### Calculated change in volume per atom, distance to the site's neighbours and density of states near the Fermi level for point defects in crystals that contain tantalum

Below are the change in volume per atom, distance to the site's neighbours and density of states near the Fermi level of 6 point defects in crystals that contain tantalum. All values were calculated with PBEsol using Quantum ESPRESSO.

| crystal | crystal structure | defect | change in volume (%) | mean distance to neighbours (Å) | DOS within 0.4 eV of the Fermi level (states/eV per atom) |
|---|---|---|---|---|---|
| Ba2TaSnO6 | P4/mmm | 8.33% H | 1.87 | 2.1402 | 0.1 |
| LiScTaS4 | P2/m | 6.25% Cl | 1.32 | 2.7250 | 0.3 |
| HfTa2C3 | Immm | 16.7% B | 1.48 | 2.2787 | 0.3 |
| TaInS2 | P-6m2 | Br-doped, cell of 36 atoms | 1.52 | 2.6069 | 0.3 |
| TaNbC | Cm | 16.7% P | 4.78 | 2.3628 | 0.4 |
| TaW | Cmmm | Hf-doped, cell of 32 atoms | 0.48 | 2.8060 | 0.8 |

Hf-doped TaW comes out on top for distance to the site's neighbours with 2.8060 Å, while Ba2TaSnO6 with 8.33% H sits at the bottom with 2.1402 Å. As a rough rule here, the larger the change in volume per atom, the smaller the distance to the site's neighbours. Compare Br-doped TaInS2 with HfTa2C3 with 16.7% B. The change in volume per atom is larger for Br-doped TaInS2 (1.52 % against 1.48 %), but the distance to the site's neighbours of Br-doped TaInS2 is larger (2.6069 Å against 2.2787 Å).